Calculations with MACE-MPA-0, performed in MACE, provide the formation energy, volume per atom and density of the 13 crystals that contain magnesium tabulated below.

\begin{tabular}{lrrr}
\hline
crystal & formation energy (eV/atom) & volume per atom (Å³) & density (g/cm³) \\
\hline
Mg8S3O5 (C2) & -2.0822 & 16.22 & 2.4 \\
Mg4CuO5 (I4/m) & -2.3584 & 9.65 & 4.1 \\
Mg2NbO4 (Imma) & -2.7082 & 11.69 & 4.2 \\
Mg5Zn2O7 (R-3m) & -2.4338 & 9.80 & 4.4 \\
Mg4CdO5 (Immm) & -2.4399 & 10.53 & 4.6 \\
Mg3Cu3As4 (P-43m) & -0.1782 & 20.27 & 4.6 \\
Mg3Zn2O5 (Immm) & -2.2733 & 9.87 & 4.8 \\
MgZn5O6 (P3m1) & -1.7711 & 12.37 & 5.0 \\
MgZn2CdGe2O8 (Imm2) & -1.7870 & 11.57 & 5.5 \\
LiMg2Ag3 (P-3m1) & -0.2469 & 17.88 & 5.9 \\
MgHg3S4 (Pm) & -0.4497 & 26.13 & 6.0 \\
MgCu4Sn (F-43m) & -0.1153 & 14.91 & 7.4 \\
Lu4MgZnPd2 (R-3m) & -0.5531 & 21.75 & 9.6 \\
\hline
\end{tabular}

Ordering the crystals by density shows that the formation energy mostly follows. Those with a higher density usually have a higher formation energy. A counterexample is provided by Mg4CdO5 and Mg8S3O5. The former has the higher density, 4.6 g/cm³ as opposed to 2.4 g/cm³, but the lower formation energy, -2.4399 eV/atom as opposed to -2.0822 eV/atom. The highest density in the table belongs to Lu4MgZnPd2 (9.6 g/cm³), whereas the lowest density is found for Mg8S3O5 (2.4 g/cm³). Averaged over the 8 crystals that contain oxygen, the density is 4.4 g/cm³. The average for the other crystals is 6.7 g/cm³.